# Computed density and volume per atom in crystals that contain silicon

The following 8 crystals that contain silicon are listed with their density and volume per atom, as calculated with BLYP+D4 in the unnamed program. Mean atomic masses are given for reference. They follow from the chemical formulas and are not results of the calculations.

```
crystal,structure,density (g/cm³),volume per atom (Å³),mean atomic mass (u)
TiSi2,Fddd,4.12,14.0,34.7
WSi2,I4/mmm,9.88,13.4,80.0
HfSiO4,I4_1/amd,6.82,11.0,45.1
NiSi,Pnma,5.98,12.0,43.4
CaSi2,R-3m,2.41,22.1,32.1
SiC,P6_3mc,3.23,10.3,20.0
NiSi2,fluorite,4.82,13.2,38.3
MoSi2,P6_222,6.33,13.3,50.7
```

The largest volume per atom in the table belongs to CaSi2 (22.1 Å³), the smallest to SiC (10.3 Å³). No consistent pattern links the volume per atom to the density in these data. To obtain the density, the mean atomic mass is divided by the volume per atom. For masses in u and volumes in Å³, the result is multiplied by 1.6605 to express it in g/cm³. WSi2 and MoSi2 have nearly the same volume per atom (13.4 Å³ and 13.3 Å³) but clearly different values of the density: 9.88 g/cm³ and 6.33 g/cm³.